Below are 17 crystals with the rock-salt structure that contain oxygen with their density and volume per atom, as calculated using VASP with PBEsol. The column for mean atomic mass follows from each formula and is not an output of the calculations.

```
crystal  mean atomic mass (u)  density (g/cm³)  volume per atom (Å³)
LaO                      77.5             7.79                16.502
SnO                      67.4             7.00                15.967
SmO                      83.2             9.15                15.102
PrO                      78.5             8.78                14.836
HgO                     108.3            12.63                14.238
YO                       52.5             6.47                13.462
CdO                      64.2             8.18                13.038
GeO                      44.3             5.67                12.971
ZrO                      53.6             7.60                11.707
PdO                      61.2             9.18                11.068
TaO                      98.5            14.87                10.996
MnO                      35.5             5.76                10.232
FeO                      35.9             6.22                 9.588
TiO                      31.9             5.61                 9.451
CoO                      37.5             6.92                 8.989
LiO                      11.5             2.38                 8.011
BeO                      12.5             3.49                 5.944
```

Of all entries, LaO has the largest volume per atom at 16.502 Å³, while BeO has the smallest at 5.944 Å³. Volume per atom and mean atomic mass tend to rise together here, with some exceptions. One exception: YO has the larger volume per atom (13.462 Å³ against 10.996 Å³ for TaO), yet its mean atomic mass (52.5 u) is lower than that of TaO (98.5 u).